## Crystals that contain copper: calculated formation energy, density and mean nearest-neighbour distance

We calculate the formation energy, density and mean nearest-neighbour distance of 19 crystals that contain copper with SevenNet-0, using SevenNet, and collect the results in the table below. The column with the mean atomic mass follows from the formula and does not depend on the calculations.

```
crystal      structure  formation energy (eV/atom)  mean atomic mass (u)  density (g/cm³)  mean nearest-neighbour distance (Å)
K2CuPbI6         Fm-3m                       −0.89                 111.0            4.311                                3.121
BaCu2As2        I4/mmm                       −0.54                  82.9            6.587                                2.690
Cu7Ag2Sn2Bi       P3m1                        0.11                  92.2            9.376                                2.678
NiCu4Ag2Pt      P4/mmm                        0.06                  90.5           10.977                                2.611
Ni3Cu3Sn2         Pmm2                       −0.10                  75.5            9.284                                2.598
AlCuPd2           Pmma                       −0.58                  75.8            8.981                                2.595
LaCuSbO         P4/nmm                       −1.68                  85.1            6.651                                2.537
Fe2NiCu           R-3m                        0.06                  58.5            8.642                                2.494
ZnCu2PbSe4       I-42m                       −0.34                  89.4            5.988                                2.484
Ni3Cu             R-3m                        0.03                  59.9            9.031                                2.476
BaCuOF          P4/nmm                       −2.01                  59.0            6.009                                2.415
CuInS2           I-42d                       −0.49                  60.6            4.643                                2.371
SrCuOF          P4/nmm                       −2.04                  46.5            5.466                                2.332
BaCuAgO2          C2/c                       −1.28                  68.1            6.165                                2.060
SrTiCuO4          I4mm                       −2.05                  37.6            5.189                                2.024
InCuO             Cmme                       −0.53                  64.8            6.123                                1.997
Cu5Pb2O6         P-31m                       −0.63                  63.7            7.594                                1.976
ZnCuO2            Ima2                       −0.93                  40.2            5.533                                1.974
CuF2            P2_1/c                       −1.47                  33.8            4.690                                1.940
```

As the mean atomic mass rises, the mean nearest-neighbour distance tends to rise too. BaCuAgO2 and Fe2NiCu go against the tendency. The mean atomic mass of BaCuAgO2 is higher (68.1 u, compared with 58.5 u), and still its mean nearest-neighbour distance is smaller: 2.060 Å compared with 2.494 Å. Of all entries, K2CuPbI6 shows the largest mean nearest-neighbour distance (3.121 Å) and CuF2 the smallest (1.940 Å).